Let's start with the table. It has 13 crystals of space group P4/mmm, and the volume per atom, transverse speed of sound and formation energy for each come from calculations with PBE in VASP 6.6.1.

| crystal | volume per atom (Å³) | transverse speed of sound (km/s) | formation energy (eV/atom) |
|---|---|---|---|
| MgIn3 | 25.65 | 1.3 | -0.0389 |
| Na2ClF | 18.73 | 2.9 | -2.1575 |
| Ba2TiSnO6 | 13.79 | 3.8 | -2.6599 |
| Ba2TaInO6 | 14.92 | 3.3 | -2.6054 |
| MgZnO2 | 9.91 | 4.2 | -2.0150 |
| LaIn2Sn | 27.66 | 1.9 | -0.5375 |
| TaCu | 15.15 | 2.0 | 0.1340 |
| BaSrCl4 | 31.26 | 1.9 | -2.5632 |
| AlNi | 12.10 | 3.5 | -0.6645 |
| TaNbSi2 | 17.05 | 2.8 | -0.1351 |
| GePbSe2 | 26.75 | 2.2 | -0.3182 |
| ZrNbC2 | 12.09 | 5.2 | -0.7630 |
| Hf2CN | 12.09 | 3.8 | -1.4486 |

- Now compare transverse speed of sound with volume per atom: crystals with a higher transverse speed of sound mostly have a smaller volume per atom.
- If you compare Na2ClF with TaCu, it goes against the trend. Na2ClF has the higher transverse speed of sound (2.9 km/s against 2.0 km/s), and still its volume per atom (18.73 Å³) is larger than that of TaCu (15.15 Å³).
- Among these crystals, ZrNbC2 has the highest transverse speed of sound, 5.2 km/s, while MgIn3 has the lowest, 1.3 km/s.
- The 3 crystals that contain indium have a mean transverse speed of sound of 2.2 km/s, and the rest have one of 3.2 km/s.

One thing to keep in mind: PBE volumes usually run slightly large, which pushes the densities slightly low.